Below are band gap and mean nearest-neighbour distance of 14 crystals that contain oxygen, calculated with WC using GPAW 26.7.0.

\begin{tabular}{lrrr}
\hline
crystal & structure & band gap (eV) & mean nearest-neighbour distance (Å) \\
\hline
CdO & zinc blende & 0.000 & 2.1867 \\
PbAs2O6 & P-31m & 2.103 & 1.9351 \\
AlInO3 & P6\_3/mmc & 2.291 & 1.9427 \\
LaYAl2O6 & P4/mmm & 3.107 & 2.0098 \\
ZrO2 & P4\_2/nmc & 4.026 & 2.0674 \\
InBO3 & R-3c & 2.885 & 1.5382 \\
ZnCdO2 & R3m & 0.000 & 2.0113 \\
BaO & NiAs type & 2.351 & 2.7277 \\
InAgO2 & R-3m & 0.262 & 2.0920 \\
GaBO3 & R-3c & 3.904 & 1.5059 \\
TiO2 & fluorite & 1.103 & 2.0734 \\
HfPbO3 & cubic perovskite & 2.349 & 2.2329 \\
HfSnO4 & Cmmm & 2.306 & 2.0715 \\
LaScO3 & P3m1 & 3.530 & 2.1793 \\
\hline
\end{tabular}

No clear trend links band gap to mean nearest-neighbour distance in this set. BaO and HfSnO4 match closely in band gap (2.351 eV, 2.306 eV) and still differ clearly in mean nearest-neighbour distance (2.7277 Å, 2.0715 Å).